### Point defects in crystals that contain phosphorus: substitution energy and density of states near the Fermi level

For 11 point defects in crystals that contain phosphorus we calculated the substitution energy and density of states near the Fermi level with r2SCAN, using VASP, and collected the results in the table below.

| crystal | crystal structure | defect | substitution energy (eV) | DOS within 0.4 eV of the Fermi level (states/eV per atom) |
|---|---|---|---|---|
| Ga4PN3 | P3m1 | Mg-doped, cell of 32 atoms | -1.369 | 0.0 |
| Ga6PN5 | P3m1 | Ge-doped, cell of 36 atoms | 3.910 | 0.1 |
| InB2As2P | P3m1 | C-doped, cell of 24 atoms | 2.927 | 0.1 |
| CuPSe | Pnma | Ni-doped, cell of 24 atoms | 0.179 | 0.3 |
| Th3YP8 | Pm | As-doped, cell of 24 atoms | 0.017 | 0.4 |
| TaNbMo2P4 | Amm2 | Pb-doped, cell of 24 atoms | 5.106 | 0.4 |
| NiWP | P-62m | S-doped, cell of 27 atoms | 1.882 | 0.6 |
| InP | rock salt | Al-doped, cell of 32 atoms | -0.359 | 0.5 |
| GaPt5P | P4/mmm | Ag-doped, cell of 28 atoms | 1.667 | 0.3 |
| SrCuP | P6_3/mmc | Si-doped, cell of 24 atoms | 1.649 | 0.1 |
| LiFeP | P4/nmm | Co-doped, cell of 24 atoms | -0.673 | 0.4 |

The density of states near the Fermi level and the substitution energy do not follow each other in any clear way here. The substitution energy ranges from -1.369 eV for Mg-doped Ga4PN3 to 5.106 eV for Pb-doped TaNbMo2P4.